### Calculated mean nearest-neighbour distance, surface energy and work function of films that contain silicon

For 9 films that contain silicon, the mean nearest-neighbour distance, surface energy and work function were calculated with LDA, using the unnamed plane-wave code, and are collected in the table.

| crystal | crystal structure | film | mean nearest-neighbour distance (Å) | surface energy (J/m²) | work function (eV) |
|---|---|---|---|---|---|
| FeSi(110) | CsCl type | 9.7 Å | 2.3116 | 2.14 | 5.2 |
| Si4Ge3C(010) | Cm | 5.5 Å | 2.1307 | 1.13 | 5.1 |
| NiSiAs(110) | half-Heusler | 5.9 Å | 2.3254 | 0.83 | 5.1 |
| NiPdSi2(010) | P2_1/m | 8.4 Å | 2.2625 | 1.96 | 5.0 |
| RuSi(001) | P2_13 | 11.7 Å | 2.3754 | 2.52 | 4.9 |
| Si3GeSnC3(11-20) | P3m1 | 5.0 Å | 1.9106 | 1.36 | 4.8 |
| YIr2Si2(100) | I4/mmm | 8.0 Å | 2.4707 | 2.45 | 4.7 |
| WMoSi4(100) | Cmmm | 4.5 Å | 2.5050 | 2.54 | 4.5 |
| NbSiC2(10-10) | P6_3mc | 11.0 Å | 1.9044 | 1.72 | 4.0 |

Where the surface energy is higher, the mean nearest-neighbour distance is usually larger too. One exception is given by NbSiC2(10-10) and NiSiAs(110), with values of surface energy of 1.72 J/m² and 0.83 J/m² and values of mean nearest-neighbour distance of 1.9044 Å and 2.3254 Å. Here the crystal with the higher surface energy, NbSiC2(10-10), has the smaller mean nearest-neighbour distance.